Table of maximum atomic spin moments for crystals that contain selenium

Here the calculated maximum atomic spin moments are shown for 7 crystals that contain selenium. The values come from optB86b-vdW calculations carried out in VASP 6.6.1. Before these calculations, the structures had been relaxed with a different method, PBEsol. No calculation is involved in the mean atomic mass, which is obtained from the formula.

```
crystal,mean atomic mass (u),max. spin moment of an atom (μB)
MnCu2SnSe4 (I-42m),77.08,4.0
Cr2Se3 (R-3),68.18,3.0
Cr4AlCuSe8 (F-43m),66.45,2.9
MnCoSeC (Pmn2_1),51.21,2.0
NaVSe2 (R-3m),57.97,1.9
LiVSe2 (R-3m),53.96,1.9
TaVSe5 (I4mm),89.54,0.2
```

- The largest maximum atomic spin moment in the table belongs to MnCu2SnSe4 (4.0 μB), and the smallest to TaVSe5 (0.2 μB).
- In this table, the maximum atomic spin moment and the mean atomic mass show no clear relation to each other.
- The 3 crystals that contain vanadium have a mean maximum atomic spin moment of 1.3 μB, against 3.0 μB for the rest.